Films that contain arsenic and their electron affinity and band gap

We calculate the electron affinity and band gap of 9 films that contain arsenic with HSEsol in VASP, and the following table reports the results. We take the crystal structures from relaxations carried out beforehand with PBEsol.

```
crystal,crystal structure,film,electron affinity (eV),band gap (eV)
GaInAs2(100),Pmn2_1,4.2 Å,3.452,2.200
Ga3SbAsP(11-20),P3m1,4.1 Å,3.572,2.087
GaAs(110),zinc blende,8.0 Å,3.813,1.611
AlIn2Sb2As(11-20),P3m1,8.9 Å,3.835,1.458
In3As2P(110),C222_1,11.4 Å,3.848,1.503
As3P(10-11),R-3m,5.4 Å,3.914,0.503
Al2AsP(11-20),R3m,7.9 Å,4.187,1.861
RhAsTe(001),P2_13,12.3 Å,4.645,0.535
TaAs(100),I4_1md,3.4 Å,4.747,0.437
```

Crystals with a larger electron affinity mostly have a smaller band gap. One exception concerns Al2AsP(11-20) and AlIn2Sb2As(11-20): Al2AsP(11-20) has the larger electron affinity, 4.187 eV compared with 3.835 eV, but its band gap, 1.861 eV, is larger than the 1.458 eV of AlIn2Sb2As(11-20).